## Point defects in crystals that contain sulfur: change in volume per atom and maximum atomic spin moment

This entry collects calculated values of the change in volume per atom and maximum atomic spin moment for 12 point defects in crystals that contain sulfur. All calculations were carried out in the unnamed code at the r2SCAN level.

| crystal | crystal structure | defect | change in volume (%) | max. spin moment of an atom (μB) |
|---|---|---|---|---|
| Rb2MnS2 | Ibam | Bi-doped, cell of 30 atoms | 3.9 | 4.23 |
| Li2S | antifluorite | Cd-doped, cell of 48 atoms | 2.9 | 0.19 |
| VS2O8 | R3 | F-doped, cell of 33 atoms | 2.2 | 1.45 |
| Cu3PS4 | Pmn2_1 | 3.12% Sb | 1.3 | 0.17 |
| MgS | rock salt | 3.7% As | 0.8 | 0.32 |
| PtS | P4_2/mmc | Ge-doped, cell of 32 atoms | 0.7 | 0.20 |
| ZnS | P6_3mc | Mn-doped, cell of 36 atoms | 0.6 | 4.32 |
| HfSn3S8 | R-3m | P-doped, cell of 48 atoms | 0.6 | 0.39 |
| SnS2 | Fd-3m | 6.25% Mg | 0.2 | 0.31 |
| CdS | wurtzite | Au-doped, cell of 36 atoms | −0.6 | 0.24 |
| MgHgS2 | Cm | Cu-doped, cell of 32 atoms | −1.6 | 0.41 |
| YS2 | C2/m | Zr-doped, cell of 24 atoms | −1.8 | 0.47 |

For this set of crystals, knowing the maximum atomic spin moment gives little indication of the change in volume per atom. With 4.32 μB, Mn-doped ZnS shows the largest maximum atomic spin moment of the set, while Cu3PS4 with 3.12% Sb, with 0.17 μB, shows the smallest.